The following table brings together 10 crystals that contain vanadium, with density of states near the Fermi level, density, mean nearest-neighbour distance and degree of spin polarisation near the Fermi level for each, as calculated with PBE in the program Quantum ESPRESSO 7.5.

```
crystal                   DOS within 0.2 eV of the Fermi level (states/eV per atom)  density (g/cm³)  mean nearest-neighbour distance (Å)  degree of spin polarisation (%)
CaVO3 (cubic perovskite)                                                      0.319            4.220                               2.0553                            17.01
VPbSO2 (P4/mmm)                                                               0.319            7.126                               2.2160                            85.18
Sr2VO4 (I4/mmm)                                                               0.334            5.161                               2.1098                            83.19
La2VFeO6 (P4/mmm)                                                             0.421            6.717                               2.0886                             9.09
Ca2VCoO6 (P4/mmm)                                                             0.425            4.415                               2.0118                            64.10
ZrTi2TaVN5 (Imm2)                                                             0.512            7.918                               2.1379                            17.41
VMnN2 (R-3m)                                                                  0.691            6.364                               2.0575                            11.06
BaVSe3 (P6_3/mmc)                                                             0.769            5.546                               2.7146                            69.68
VPt3 (I4/mmm)                                                                 0.929           17.710                               2.7454                            32.70
VN (zinc blende)                                                              1.129            4.925                               1.9231                            50.38
```

There is a general trend linking the two properties. Crystals whose density is higher mostly have a mean nearest-neighbour distance that is larger too. La2VFeO6 and BaVSe3 go against the tendency: La2VFeO6 has the higher density of the two (6.717 g/cm³ against 5.546 g/cm³), while its mean nearest-neighbour distance is smaller (2.0886 Å against 2.7146 Å). At one end of the range stands VPt3, whose mean nearest-neighbour distance of 2.7454 Å is the largest here. At the other end is VN, with 1.9231 Å.